### Computed band gap and effective hole mass across crystals that contain sulfur

Below are 7 crystals that contain sulfur with their band gap and effective hole mass, as calculated in VASP 6.6.1 with TASK. The structures used here come from an earlier relaxation with HSE06.

| crystal | structure | band gap (eV) | hole mass (mₑ) |
|---|---|---|---|
| Al2CuAsS2 | I-4m2 | 2.06 | 0.8 |
| MgGeS3 | R-3 | 1.74 | 0.7 |
| Ca2Mg4Se3S3 | P2/c | 3.75 | 0.6 |
| Ca6SeS5 | P-62m | 3.94 | 0.6 |
| CaAg2S2 | P-3m1 | 1.98 | 0.6 |
| Ca2Mg4Se3S3 | P2/m | 3.94 | 0.5 |
| Ca2Pb2BiSbS | I4mm | 1.24 | 0.4 |

The 3 crystals that contain selenium have a mean band gap of 3.88 eV, the others one of 1.75 eV. The band gap and the effective hole mass show no obvious trend against each other in this set.